Fermi velocity and density of states near the Fermi level for a set of crystals of three elements

RPBE calculations performed in SIESTA 5.4.2 provide the Fermi velocity and density of states near the Fermi level of the 17 crystals of three elements collected here. Prior to these calculations, all structures were relaxed with PBEsol. The mean atomic mass is not a result of the calculations but follows directly from the chemical formula.

```
crystal     structure  mean Fermi velocity (×10⁵ m/s)  mean atomic mass (u)  DOS within 0.2 eV of the Fermi level (states/eV per atom)
FeNiB2           Amm2                           3.538                    34                                                       0.38
Al2FeRu        P4/mmm                           3.490                    53                                                       0.91
CoMoSi   half-Heusler                           1.849                    61                                                       1.50
Co2NiRh          R-3m                           3.039                    70                                                       1.25
MnInNi2       Heusler                           4.672                    72                                                       0.66
Al2CoIr       Heusler                           3.433                    76                                                       0.39
NiIrSi2          Pmm2                           5.404                    77                                                       0.29
Cu2AgSn         P-6m2                           8.983                    88                                                       0.34
NiCu2Pt          C2/m                           4.589                    95                                                       0.61
Cu2PtRh          C2/m                           3.852                   106                                                       0.95
GaAgTe2          R-3m                           7.016                   108                                                       0.50
GaInTe2          R-3m                           9.327                   110                                                       0.42
AlCuRe2          Pmmm                           4.608                   116                                                       0.87
CuAuSn2         P-3m1                          11.797                   124                                                       0.32
CoNiPt2          P2/m                           3.020                   127                                                       1.21
Ta2FeRu        P4/mmm                           3.817                   130                                                       0.65
TaNbW2          F-43m                           7.059                   160                                                       0.66
```

A higher Fermi velocity is, for most entries, accompanied by a lower density of states near the Fermi level. One exception concerns TaNbW2 and FeNiB2. The Fermi velocity is higher for TaNbW2 (7.059 ×10⁵ m/s) than for FeNiB2 (3.538 ×10⁵ m/s), whereas the density of states near the Fermi level is higher for TaNbW2 (0.66 states/eV per atom) than for FeNiB2 (0.38 states/eV per atom). Although the Fermi velocity of FeNiB2, 3.538 ×10⁵ m/s, is almost equal to that of Al2FeRu, 3.490 ×10⁵ m/s, their densities of states near the Fermi level differ clearly, at 0.38 states/eV per atom and 0.91 states/eV per atom.